The following data cover 12 crystals that contain tin. Their volume per atom, maximum zone-centre phonon frequency without LO shift and formation energy were calculated with MACE-MPA-0, using MACE. The column of mean atomic mass follows directly from each formula rather than from the calculations.

| crystal | volume per atom (Å³) | mean atomic mass (u) | max. phonon at Γ, no LO shift (cm⁻¹) | formation energy (eV/atom) |
|---|---|---|---|---|
| Mg4ZrSnO8 (F-43m) | 11.76 | 31.08 | 716.1 | −2.715 |
| SiGeSn2O8 (P3m1) | 23.76 | 38.84 | 1046.0 | −1.742 |
| Ca2HfSnO6 (Pmm2) | 13.88 | 47.34 | 770.4 | −2.856 |
| Hf2GeSnO8 (Cmmm) | 11.92 | 56.36 | 749.5 | −2.709 |
| Ba3ZrNbSnO9 (Amm2) | 14.94 | 57.25 | 610.0 | −2.881 |
| BaSn3Pb2O9 (P4/mmm) | 14.21 | 70.12 | 681.4 | −1.779 |
| Zr3Ge4Sn (P-43m) | 29.51 | 85.36 | 178.7 | 0.286 |
| CdCu2Sn (P-6m2) | 19.23 | 89.55 | 208.2 | 0.071 |
| TiSnPbC (P3m1) | 21.39 | 96.45 | 554.5 | 0.721 |
| Ge2SnTe2Se (Imm2) | 28.47 | 99.69 | 171.8 | −0.198 |
| Sn5Te4Se (I4/mmm) | 31.73 | 118.29 | 133.3 | −0.324 |
| CoAuSn8 (C222) | 24.25 | 120.56 | 178.4 | −0.071 |

The mean atomic masses and maximum zone-centre phonon frequencies without LO shift broadly run in opposite directions: crystals with a higher mean atomic mass mostly show a lower maximum zone-centre phonon frequency without LO shift. The tendency does not hold for Ca2HfSnO6 and Mg4ZrSnO8. Here the crystal with the higher mean atomic mass, Ca2HfSnO6 (47.34 u against 31.08 u), has the higher maximum zone-centre phonon frequency without LO shift (770.4 cm⁻¹ against 716.1 cm⁻¹). The comparison of TiSnPbC with Zr3Ge4Sn gives a further exception. The mean atomic mass is 96.45 u for TiSnPbC and 85.36 u for Zr3Ge4Sn, so TiSnPbC has the higher mean atomic mass, yet its maximum zone-centre phonon frequency without LO shift of 554.5 cm⁻¹ is higher than the value of 178.7 cm⁻¹ for Zr3Ge4Sn.

The calculations do not indicate whether all the crystals can be prepared, and some have so far existed only on paper.